11 films that contain phosphorus are listed below with their mean nearest-neighbour distance, electron affinity and band gap. All values were calculated with PBE in GPAW 26.7.0.

```
crystal	crystal structure	film	mean nearest-neighbour distance (Å)	electron affinity (eV)	band gap (eV)
In3AsP2(100)	I-4m2	4.3 Å	2.532	3.6	1.63
Li3PS4(100)	I-42m	8.4 Å	2.171	3.9	1.89
In2SbP(11-20)	–	9 Å, Sb at the surface	2.637	4.0	0.86
AlInSbP(11-20)	R3m	10.8 Å	2.490	4.2	0.81
CaCuP(11-20)	P6_3/mmc	4.0 Å	2.436	2.9	0.93
Al5AsP4(100)	I-4	13.2 Å	2.369	4.6	0.48
Al5B5As8P2(11-20)	–	9 Å, P at the surface	2.144	4.6	0.39
Al2AsP(11-20)	R3m	11.9 Å	2.389	4.4	1.12
BP(110)	zinc blende	9.6 Å	1.934	5.1	0.49
Na3PSe4(100)	P-42_1c	14.7 Å	2.515	4.0	1.36
InP(110)	zinc blende	16.9 Å	2.559	4.3	0.90
```

A larger band gap mostly goes with a smaller electron affinity in this table. Compare Al2AsP(11-20) and In2SbP(11-20): band gap 1.12 eV against 0.86 eV, electron affinity 4.4 eV against 4.0 eV. Despite the larger band gap, Al2AsP(11-20) has the larger electron affinity. Li3PS4(100) and CaCuP(11-20) also go against the tendency. The band gap of Li3PS4(100) is larger (1.89 eV vs. 0.93 eV), but its electron affinity (3.9 eV) is larger than that of CaCuP(11-20) (2.9 eV). Range of the band gap: from 0.39 eV for Al5B5As8P2(11-20) to 1.89 eV for Li3PS4(100). The 4 crystals that contain aluminium have a mean band gap of 0.70 eV, the others one of 1.15 eV.